Below, the outward shift of the neighbours and maximum shift of a host atom of 10 tin vacancies in crystals that contain oxygen are shown. These values were obtained from SevenNet-0 calculations in SevenNet.

| crystal | crystal structure | defect | mean outward shift of neighbours (Å) | max. shift of a host atom (Å) |
|---|---|---|---|---|
| HfSiSn2O8 | Immm | Sn vacancy, cell of 23 atoms | 0.12 | 0.29 |
| K2SnO3 | Pnma | Sn vacancy, cell of 23 atoms | 0.56 | 1.83 |
| HfSnO4 | Cmmm | Sn vacancy, cell of 23 atoms | 0.23 | 0.54 |
| SnO2 | P4_2/mnm | Sn vacancy, cell of 23 atoms | 0.07 | 0.11 |
| SrSnO3 | Imma | Sn vacancy, cell of 29 atoms | 0.08 | 0.29 |
| GeSn3O8 | Cmmm | Sn vacancy (site 2 of 2), cell of 23 atoms | 0.10 | 0.15 |
| SnO | – | Sn vacancy, sheet, cell of 35 atoms | 0.29 | 0.30 |
| SiGeSn2O8 | Cmm2 | Sn vacancy (site 1 of 2), cell of 23 atoms | 0.06 | 0.12 |
| Sn2SO3 | R-3m | Sn vacancy (6-fold site), cell of 23 atoms | 0.34 | 0.35 |
| SnSiO4 | I4_1/amd | Sn vacancy, cell of 35 atoms | 0.10 | 0.11 |

A tendency is seen between maximum shift of a host atom and outward shift of the neighbours. Where the maximum shift of a host atom is larger, the outward shift of the neighbours is mostly larger too. Against this tendency, the outward shift of the neighbours of the Sn vacancy in SrSnO3 (0.08 Å) is smaller than that of the Sn vacancy in GeSn3O8 (0.10 Å), although the Sn vacancy in SrSnO3 has a larger maximum shift of a host atom (0.29 Å against 0.15 Å).